The minimum direct gap and electron affinity of 10 films with (11-20) faces were computed with revPBE+D3(BJ). VASP was used for all runs, and the table shows the results. All structures come from an earlier relaxation with PBE.

```
crystal            crystal structure             film  minimum direct gap (eV)  electron affinity (eV)
AlInAs2(11-20)                   R3m            6.3 Å                    0.643                    4.57
Ge3Sn(11-20)                     R3m  8.5 Å, H-capped                    0.746                    3.73
AlBAs2(11-20)                    R3m            9.3 Å                    0.891                    4.39
AlGaCu2O4(11-20)               P-3m1            7.4 Å                    0.913                    3.67
In2SbP(11-20)                    R3m            8.9 Å                    0.914                    3.85
GaIn2SbAs2(11-20)               P3m1            4.4 Å                    1.588                    3.58
AlGaInAs3(11-20)                P3m1            4.2 Å                    1.844                    3.47
Cd2SeS(11-20)                   P3m1            4.3 Å                    2.325                    3.60
MgZnSeS(11-20)                  P3m1           10.1 Å                    2.556                    3.40
Zn2SeS(11-20)                    R3m            4.0 Å                    2.703                    3.18
```

- In general, a larger minimum direct gap goes with a smaller electron affinity.
- AlBAs2(11-20) and Ge3Sn(11-20) go against this. AlBAs2(11-20) has a larger minimum direct gap (0.891 eV against 0.746 eV), yet its electron affinity is larger (4.39 eV against 3.73 eV).
- The mean minimum direct gap is 2.528 eV for the 3 crystals that contain sulfur, and 1.077 eV for the others.